# Mean nearest-neighbour distance and surface energy for films that contain hafnium

This table holds calculated mean nearest-neighbour distance and surface energy for 16 films that contain hafnium. The method is PET-OMat-S, and the program is UPET.

| crystal | crystal structure | film | mean nearest-neighbour distance (Å) | surface energy (J/m²) |
|---|---|---|---|---|
| HfSnS4(110) | Imma | 7.7 Å | 2.46 | 0.36 |
| HfTiN(110) | Pmn2_1 | 8.0 Å | 2.09 | 2.11 |
| HfTiSi2(100) | Pmn2_1 | 5.5 Å | 2.51 | 1.82 |
| Hf2Au(001) | I4/mmm | 17.3 Å | 2.94 | 2.34 |
| ZrHf3(11-20) | P-6m2 | 9.6 Å | 3.06 | 1.80 |
| Hf3CN2(10-10) | P-3m1 | 8.3 Å | 2.14 | 2.53 |
| HfTi3(100) | Imm2 | 9.0 Å | 2.83 | 1.76 |
| ZrHf2MoC4(010) | C2/m | 8.1 Å | 2.15 | 2.79 |
| HfNbNO3(100) | P2_1 | 5.0 Å | 1.97 | 1.04 |
| HfPdSi(001) | Pnma | 7.6 Å | 2.56 | 2.12 |
| HfCuGe(001) | I4/mmm | 13.3 Å | 2.63 | 1.57 |
| HfTa2C3(001) | I4/mmm | 13.5 Å | 2.19 | 1.35 |
| Hf4CdPt(100) | C2/m | 16.9 Å | 2.87 | 2.10 |
| HfC(110) | rock salt | 8.1 Å | 2.23 | 3.38 |
| HfTaN2(11-20) | P-6m2 | 7.6 Å | 2.12 | 2.08 |
| ZrHf2Ta3N6(10-10) | P-62m | 13.7 Å | 2.17 | 2.13 |

Of all entries, HfC(110) has the highest surface energy (3.38 J/m²) and HfSnS4(110) the lowest (0.36 J/m²). In this table, mean nearest-neighbour distance and surface energy show no clear relation.

Averaged over the 4 crystals that contain carbon, the surface energy is 2.51 J/m². Over the remaining crystals it is 1.77 J/m². HfTa2C3(001) and HfC(110) have nearly the same mean nearest-neighbour distance (2.19 Å and 2.23 Å) but clearly different surface energies (1.35 J/m² and 3.38 J/m²).